Computed formation energy, density and mean nearest-neighbour distance of selected crystals that contain silicon

The calculations used PBEsol as implemented in GPAW 26.7.0. They were carried out for 9 crystals that contain silicon. The table gives the resulting formation energy, density and mean nearest-neighbour distance. Mean atomic masses come from the formulas alone. No calculation was needed for them.

```json
[
  {"crystal": "Si4GeC5 (P3m1)", "formation energy (eV/atom)": -0.11, "density (g/cm³)": 3.8, "mean nearest-neighbour distance (Å)": 1.8966, "mean atomic mass (u)": 25},
  {"crystal": "ZrTiSi2O8 (I-4m2)", "formation energy (eV/atom)": -3.00, "density (g/cm³)": 4.3, "mean nearest-neighbour distance (Å)": 1.7081, "mean atomic mass (u)": 27},
  {"crystal": "SiGeN2O (P2_1)", "formation energy (eV/atom)": -1.14, "density (g/cm³)": 3.7, "mean nearest-neighbour distance (Å)": 1.7074, "mean atomic mass (u)": 29},
  {"crystal": "TiVSiC (R3m)", "formation energy (eV/atom)": -0.62, "density (g/cm³)": 4.8, "mean nearest-neighbour distance (Å)": 2.1838, "mean atomic mass (u)": 35},
  {"crystal": "HfSiSn2O8 (C2/m)", "formation energy (eV/atom)": -2.36, "density (g/cm³)": 7.2, "mean nearest-neighbour distance (Å)": 1.9074, "mean atomic mass (u)": 48},
  {"crystal": "Co2Ni2Si3Ge (Pm)", "formation energy (eV/atom)": -0.54, "density (g/cm³)": 6.8, "mean nearest-neighbour distance (Å)": 2.2737, "mean atomic mass (u)": 49},
  {"crystal": "AlInSi (half-Heusler)", "formation energy (eV/atom)": 0.27, "density (g/cm³)": 4.4, "mean nearest-neighbour distance (Å)": 2.7569, "mean atomic mass (u)": 57},
  {"crystal": "Si4Ge5Sn (I-4)", "formation energy (eV/atom)": 0.04, "density (g/cm³)": 4.4, "mean nearest-neighbour distance (Å)": 2.4269, "mean atomic mass (u)": 59},
  {"crystal": "ZrPtSi (P4_222)", "formation energy (eV/atom)": -0.54, "density (g/cm³)": 9.1, "mean nearest-neighbour distance (Å)": 2.6159, "mean atomic mass (u)": 105}
]
```

- Sorted by formation energy, the table starts with ZrTiSi2O8 at -3.00 eV/atom. It ends with AlInSi at 0.27 eV/atom.
- The mean nearest-neighbour distance and the formation energy tend to rise together. This holds for most, though not necessarily all, entries.
- Compare TiVSiC with Si4GeC5. TiVSiC has the larger mean nearest-neighbour distance of the two, 2.1838 Å against 1.8966 Å. Its formation energy is still lower, -0.62 eV/atom against -0.11 eV/atom. This pair is an exception.
- Compare Si4GeC5 with HfSiSn2O8. Their mean nearest-neighbour distances nearly match, 1.8966 Å against 1.9074 Å. Their formation energies, -0.11 eV/atom and -2.36 eV/atom, are clearly apart.
- The mean formation energy is -2.17 eV/atom for the 3 crystals that contain oxygen. For the rest it is -0.25 eV/atom.